**Table of density, maximum zone-centre phonon frequency without LO shift and minimum optical phonon frequency for crystals that contain aluminium**

We now look at 9 crystals that contain aluminium. Their density, maximum zone-centre phonon frequency without LO shift and minimum optical phonon frequency, as given below, come from PET-OMat-S calculations carried out in UPET 0.3.1.

| crystal | structure | density (g/cm³) | max. phonon at Γ, no LO shift (cm⁻¹) | min. optical phonon at Γ (cm⁻¹) |
|---|---|---|---|---|
| YAl2N3 | P3m1 | 3.92 | 753 | 79 |
| AlGa5As3P3 | Cm | 4.31 | 413 | 66 |
| AlInB2N4 | Pm | 4.35 | 1135 | 94 |
| Al2GaSbN2 | P2_1 | 4.95 | 628 | 97 |
| Al6Co2Ni3Cu | Cm | 5.95 | 361 | 107 |
| AlMoN2 | P6_3/mmc | 6.62 | 680 | 10 |
| La2AlRuO6 | R-3 | 7.00 | 707 | 94 |
| MnAl2ReSn2 | P-4m2 | 8.00 | 299 | 80 |
| AlCo4W | F-43m | 10.47 | 419 | −94 |

The minimum optical phonon frequency ranges from −94 cm⁻¹ for AlCo4W up to 107 cm⁻¹ for Al6Co2Ni3Cu. We find no clear connection between the density and the minimum optical phonon frequency in these crystals.

Imaginary phonon frequencies are written in the table as negative numbers. If any appear, the structure cannot be stable in this particular form. It is worth remembering that not all crystals considered here are known to be makeable. Calculations of this kind cannot settle that, and some exist only on paper.